# Calculated values of surface energy and band gap across films that contain hydrogen

The table below lists the surface energy and band gap of 10 films that contain hydrogen, calculated with r2SCAN in VASP 6.6.1.

\begin{tabular}{lrrrr}
\hline
crystal & crystal structure & film & surface energy (J/m²) & band gap (eV) \\
\hline
KH2N(100) & P4\_2/ncm & 7.4 Å & 0.2 & 2.5 \\
H4NF(10-10) & P6\_3mc & 7.5 Å & 0.2 & 6.4 \\
LiH(001) & rock salt & 16.1 Å & 0.4 & 2.9 \\
SrHBr(100) & P4/nmm & 10.5 Å & 0.5 & 4.3 \\
SrH2(001) & Pnma & 7.2 Å & 0.6 & 3.6 \\
SrGaSiH(11-20) & P3m1 & 8.3 Å & 0.9 & 0.7 \\
TiH2(111) & fluorite & 12.6 Å & 1.3 & 0.0 \\
ScH2(110) & fluorite & 5.0 Å & 1.4 & 0.0 \\
ZrH(101) & P4\_2/mmc & 8.1 Å & 1.6 & 0.0 \\
NiH(110) & rock salt & 3.9 Å & 1.9 & 0.0 \\
\hline
\end{tabular}

Sorting the table by band gap shows the surface energy generally decreasing, with some exceptions. The tendency does not hold for SrHBr(100) and KH2N(100). The band gap is 4.3 eV for SrHBr(100) and 2.5 eV for KH2N(100), while the surface energy is 0.5 J/m² and 0.2 J/m² respectively, so the surface energy of SrHBr(100) is higher.